This table holds calculated band gaps for 8 crystals of space group R3m. The method is LDA, the program Quantum ESPRESSO 7.5. The structures were relaxed beforehand with rev-vdW-DF2. The formula alone fixes the mean atomic mass, so it is not a result of the calculations.

| crystal | band gap (eV) | mean atomic mass (u) |
|---|---|---|
| SiC | 1.4 | 20.05 |
| NaAlBrN | 0.0 | 35.97 |
| Ti4GeC2 | 0.0 | 41.16 |
| Zn3GeO4 | 0.2 | 41.60 |
| Ga2PF | 0.8 | 47.35 |
| AlGaSbN | 0.0 | 58.12 |
| CdSnSeS | 0.5 | 85.54 |
| GePb4C5 | 0.0 | 96.15 |

Averaged over the 3 crystals that contain germanium, the band gap is 0.1 eV, against 0.5 eV for the others. Here the mean atomic mass says little about the band gap.